In this table you will find 10 crystals with the cubic Laves structure. I computed their transverse speed of sound, elastic constant C12, elastic constant C11 and density with PBE, running GPAW.

| crystal | transverse speed of sound (km/s) | C12 (GPa) | C11 (GPa) | density (g/cm³) |
|---|---|---|---|---|
| CsHg2 | 0.670 | 8 | 16 | 7.655 |
| CaPt2 | 2.162 | 102 | 192 | 12.435 |
| CaIr2 | 2.222 | 135 | 231 | 12.966 |
| CaPd2 | 2.291 | 76 | 132 | 7.243 |
| LuAl2 | 3.084 | 36 | 180 | 6.536 |
| LaAl2 | 3.144 | 32 | 138 | 4.731 |
| HfAl2 | 3.549 | 51 | 254 | 7.388 |
| YAl2 | 3.931 | 34 | 173 | 3.886 |
| CaAl2 | 4.183 | 28 | 111 | 2.417 |
| ScAl2 | 4.799 | 38 | 189 | 3.008 |

As a rough rule, the higher the transverse speed of sound, the lower the density, with some exceptions. I would point to CaIr2 and CsHg2 as a case that goes against this. Although CaIr2 has the higher transverse speed of sound (2.222 km/s, compared with 0.670 km/s), its density (12.966 g/cm³) is higher than that of CsHg2 (7.655 g/cm³). I find the highest density for CaIr2, at 12.966 g/cm³, and the lowest for CaAl2, at 2.417 g/cm³. If I average the density over the 6 crystals that contain aluminium, I get 4.661 g/cm³. For the rest the mean is 10.075 g/cm³.